Values of electron affinity, ionisation energy and band gap for films with (11-20) faces

This table contains calculated electron affinity, ionisation energy and band gap for 12 films with (11-20) faces. Method: PBEsol. Code: Quantum ESPRESSO.

```
crystal             crystal structure    film  electron affinity (eV)  ionisation energy (eV)  band gap (eV)
MgCdSe2(11-20)                   R-3m   7.9 Å                     4.5                   5.072          0.554
AlGa2In2P5(11-20)                 R3m   4.0 Å                     3.8                   5.608          1.852
GaInAsP(11-20)                    R3m   8.1 Å                     4.0                   5.124          1.160
Zn3Cd2Se2S3(11-20)                R3m   6.0 Å                     3.9                   5.974          2.081
Cd2PCl(11-20)                     R3m   6.5 Å                     4.0                   5.493          1.503
MgZn3HgS5(11-20)                  R3m   3.9 Å                     3.6                   5.990          2.397
Al3In2As2P3(11-20)                R3m   6.1 Å                     4.9                   5.421          0.490
Al2Ga3SbAs4(11-20)                R3m   4.1 Å                     3.8                   5.305          1.554
InAlN2(11-20)                     R3m   8.2 Å                     4.4                   5.193          0.814
Hg3Te2Se(11-20)                  P3m1   9.0 Å                     4.4                   4.994          0.549
InN(11-20)                   wurtzite  10.6 Å                     5.0                   5.367          0.339
AgHF2(11-20)                     R-3m   9.3 Å                     4.1                   5.827          1.727
```

Crystals with a larger band gap tend to have a higher ionisation energy. A deviation: GaInAsP(11-20) has band gap 1.160 eV and ionisation energy 5.124 eV, while Al3In2As2P3(11-20) has band gap 0.490 eV and ionisation energy 5.421 eV. Although the band gap of GaInAsP(11-20) is larger, its ionisation energy is lower.

Comparison of MgCdSe2(11-20) with InN(11-20) gives a further exception. For band gap, MgCdSe2(11-20) gives 0.554 eV and InN(11-20) gives 0.339 eV, so MgCdSe2(11-20) has the larger band gap. For ionisation energy, MgCdSe2(11-20) gives 5.072 eV and InN(11-20) gives 5.367 eV, so the ionisation energy of MgCdSe2(11-20) is lower. MgZn3HgS5(11-20) has the highest ionisation energy in the table, 5.990 eV. The lowest is that of Hg3Te2Se(11-20), 4.994 eV.